Here we collect the band gaps of 8 crystals of space group P-31m. The values come from calculations with HSE06+D3(BJ), run in VASP. All structures were first relaxed with r2SCAN+D3(BJ). The calculations here used those structures. Unlike the other columns, the mean atomic mass is not computed. It is fixed by the formula.

```
crystal   band gap (eV)  mean atomic mass (u)
Hf2NbTe6           0.00                   135
HfNb2Te6           0.00                   126
AlPbTe3            0.00                   123
AlSnTe3            1.03                   106
AlGeTe3            1.65                    96
ZrHf2S6            1.77                    71
Zr2PtS6            2.01                    63
Zr2HfS6            1.71                    61
```

Along AlGeTe3 1.65 eV, AlSnTe3 1.03 eV, AlPbTe3 0.00 eV, only one element is replaced, each time by the next one down its group. Each step lowers the band gap. The mean atomic mass and the band gap tend to move in opposite directions. A higher mean atomic mass usually goes with a smaller band gap. An exception is ZrHf2S6. Its mean atomic mass of 71 u is higher than the 61 u of Zr2HfS6. Its band gap of 1.77 eV is larger than the 1.71 eV of Zr2HfS6.